Below are 8 titanium-doped crystals with their substitution energy and distance to the site's neighbours, as calculated using UPET with PET-OMAD-S.

| crystal | crystal structure | defect | substitution energy (eV) | mean distance to neighbours (Å) |
|---|---|---|---|---|
| WMoN2 | P3m1 | Ti-doped, cell of 32 atoms | -2.9 | 2.1469 |
| ScAu2 | I4/mmm | Ti-doped, cell of 27 atoms | 1.1 | 2.8344 |
| Nb3In | Pm-3n | Ti-doped, cell of 32 atoms | -0.2 | 3.0579 |
| HfW2 | cubic Laves | Ti-doped, cell of 24 atoms | 0.6 | 3.1442 |
| MoN | WC type | Ti-doped, cell of 36 atoms | -3.3 | 2.1453 |
| Ta2Si | I4/mcm | Ti-doped, cell of 24 atoms | -0.3 | 2.9938 |
| HfTaNb2C4 | P4/mmm | Ti-doped, cell of 32 atoms | -0.6 | 2.2281 |
| ZrHfN2 | P4/mmm | Ti-doped, cell of 32 atoms | 0.3 | 2.2454 |

Of all entries, Ti-doped HfW2 has the largest distance to the site's neighbours at 3.1442 Å, while Ti-doped MoN has the smallest at 2.1453 Å. By and large, substitution energy increases along with distance to the site's neighbours across these crystals. Compare Ti-doped Nb3In with Ti-doped ScAu2. The distance to the site's neighbours of Ti-doped Nb3In is larger (3.0579 Å against 2.8344 Å), yet its substitution energy (-0.2 eV) is lower than that of Ti-doped ScAu2 (1.1 eV). Another departure from the trend involves Ti-doped Ta2Si and Ti-doped ZrHfN2. Although the distance to the site's neighbours of Ti-doped Ta2Si is larger (2.9938 Å versus 2.2454 Å), its substitution energy of -0.3 eV is lower than the value of 0.3 eV for Ti-doped ZrHfN2. Averaged over the 3 crystals that contain nitrogen, the distance to the site's neighbours is 2.1792 Å, against 2.8517 Å for the rest.

Each defect is neutral, and its energy is given for atoms exchanged with the pure elements.